# Calculated gap between filled and empty levels and maximum atomic spin moment for point defects in crystals that contain oxygen

This table reports calculated gap between filled and empty levels and maximum atomic spin moment for 8 point defects in crystals that contain oxygen. The calculations used PBE+D3(BJ) in VASP 6.6.1. Structural relaxation preceded the calculations and was carried out with PBE.

| crystal | crystal structure | defect | gap between filled and empty levels (eV) | max. spin moment of an atom (μB) |
|---|---|---|---|---|
| CaCdH4O4 | – | H vacancy (site 2 of 2), sheet, cell of 19 atoms | 0.5 | 0.6 |
| SiGeO4 | C2 | 6.25% N | 1.1 | 0.5 |
| Bi4BrCl3O4 | Amm2 | Bi interstitial, cell of 25 atoms | 0.2 | 0.4 |
| AlGaO3 | R3c | Ga vacancy, cell of 39 atoms | 0.0 | 0.4 |
| Al3BiO6 | R3 | Sn-doped, cell of 40 atoms | 0.3 | 0.3 |
| ZnBeO2 | I-42d | Ag-doped, cell of 40 atoms | 0.2 | 0.3 |
| Mg3Zn2O5 | R-3m | Zn vacancy, cell of 39 atoms | 0.0 | 0.2 |
| AlInO3 | R32 | 12.5% Cd | 0.0 | 0.1 |

For the majority of entries, a larger maximum atomic spin moment is accompanied by a larger gap between filled and empty levels. The tendency does not hold for the Ga vacancy in AlGaO3 relative to Sn-doped Al3BiO6: with 0.4 μB against 0.3 μB, the Ga vacancy in AlGaO3 has the larger maximum atomic spin moment, but its gap between filled and empty levels of 0.0 eV is smaller than that of Sn-doped Al3BiO6, 0.3 eV.